To get a feel for how such data can be read, we start from a table of 15 crystals that contain indium. Their volume per atom, band gap and Debye temperature were calculated with r2SCAN in the unnamed code.

```
crystal            volume per atom (Å³)  band gap (eV)  elastic Debye temperature (K)
In6Sb3AsP2 (Pmm2)                 30.71           0.00                         232.40
InFeCo2 (Heusler)                 13.11           0.00                         403.32
In2AsP (R-3m)                     21.83           0.00                         282.46
Al3InN4 (P-43m)                   11.57           3.01                         705.62
Ga3InSbP3 (R3m)                   23.59           0.56                         346.17
In5Bi2P3 (I-4m2)                  30.37           0.00                         212.07
AlInP2 (Cm)                       22.95           1.90                         394.44
Ga3InN4 (P-43m)                   12.35           1.37                         544.84
InAuTe2 (I-42d)                   33.36           0.00                         157.69
AlInAu2O4 (R-3m)                  12.86           0.32                         318.30
GaInN2 (P-4m2)                    13.37           0.66                         479.06
Y4In3Cu (Im-3m)                   25.39           0.00                         256.02
GaInSb2 (P-4m2)                   31.96           0.00                         229.27
GaIn5SbAs5 (P3m1)                 28.64           0.00                         241.21
GaIn3P4 (Amm2)                    24.34           0.97                         329.70
```

Reading down the column, we find that the Debye temperature is highest for Al3InN4, at 705.62 K, and lowest for InAuTe2, at 157.69 K. There is a clear inverse trend between the volume per atom and the Debye temperature. On the whole, the crystals with a larger volume per atom show a lower Debye temperature. We should not expect the rule to hold for every pair. For AlInP2 and AlInAu2O4, the volume per atom values are 22.95 Å³ and 12.86 Å³, so AlInP2 has the larger one, but the Debye temperature values are 394.44 K and 318.30 K, and the Debye temperature of AlInP2 is higher. Averaged over the 3 crystals that contain nitrogen, the Debye temperature is 576.51 K. For all the other crystals, the average is 283.59 K.